## A table of films with (0001) faces with their surface energy and work function

Calculations with PBEsol in Quantum ESPRESSO 7.5 supply the surface energy and work function of 11 films with (0001) faces, and these values make up the table below.

| crystal | crystal structure | film | surface energy (J/m²) | work function (eV) |
|---|---|---|---|---|
| Pd(0001) | hcp | 9.1 Å | 1.6 | 5.39 |
| Co(0001) | hcp | 4.0 Å | 2.5 | 5.14 |
| CuAu2(0001) | P-3m1 | 13.3 Å | 0.8 | 4.98 |
| Ru3Mo(0001) | P6_3/mmc | 8.6 Å | 2.8 | 4.81 |
| ReW3(0001) | R-3m | 3.6 Å | 3.6 | 4.50 |
| KMo3Te3(0001) | P6_3/m | 11.4 Å | 0.8 | 4.41 |
| MoSn2(0001) | P6_222 | 7.4 Å | 1.3 | 4.26 |
| Zr3Al(0001) | P6_3/mmc | 5.0 Å | 1.8 | 4.05 |
| Mg(0001) | hcp | 12.8 Å | 0.6 | 3.75 |
| BaPb3(0001) | R-3m | 14.2 Å | 0.4 | 3.21 |
| RbSn3(0001) | P6_3/mmc | 8.1 Å | 0.3 | 2.25 |

The largest work function in the table belongs to Pd(0001) (5.39 eV), the smallest to RbSn3(0001) (2.25 eV). In most cases, the crystals whose surface energy is higher are also those whose work function is larger. One exception is ReW3(0001). Its surface energy of 3.6 J/m² exceeds the 1.6 J/m² of Pd(0001), while its work function, at 4.50 eV, is smaller than that of Pd(0001), at 5.39 eV.